Density and mean nearest-neighbour distance of crystals that contain tin

Let us work through a set of 12 crystals that contain tin. Their density and mean nearest-neighbour distance were calculated with VASP at the PBE level and are listed below. The mean atomic mass is not a result of the calculations. It follows directly from the chemical formula.

| crystal | structure | density (g/cm³) | mean nearest-neighbour distance (Å) | mean atomic mass (u) |
|---|---|---|---|---|
| K2SnPbI6 | P4/mmm | 3.83 | 3.40 | 117 |
| Ce3Sn | Cu3Au type | 8.09 | 3.39 | 135 |
| Sn2TeSe | P4/mmm | 6.05 | 3.12 | 111 |
| In2NiSn | P4/mmm | 7.90 | 2.86 | 102 |
| ScAuSn | half-Heusler | 8.67 | 2.82 | 120 |
| Mg2Sn2PbS5 | I4/mmm | 4.70 | 2.64 | 65 |
| Si4Ge7Sn3 | R3m | 4.59 | 2.50 | 70 |
| Si3Ge7Sn2 | P3m1 | 4.63 | 2.48 | 69 |
| Ni4SiSn | P-6m2 | 8.37 | 2.40 | 64 |
| Sr2TiSnO6 | R-3m | 5.56 | 2.16 | 44 |
| KSn2BiO6 | Amm2 | 6.79 | 2.16 | 58 |
| Ge3Sn3N8 | R-3m | 6.82 | 2.00 | 49 |

Comparing the columns, crystals with a larger mean nearest-neighbour distance mostly have a higher mean atomic mass as well. A departure from this is found for Sn2TeSe and ScAuSn. Although the mean nearest-neighbour distance of Sn2TeSe is larger (3.12 Å versus 2.82 Å), its mean atomic mass is lower (111 u versus 120 u).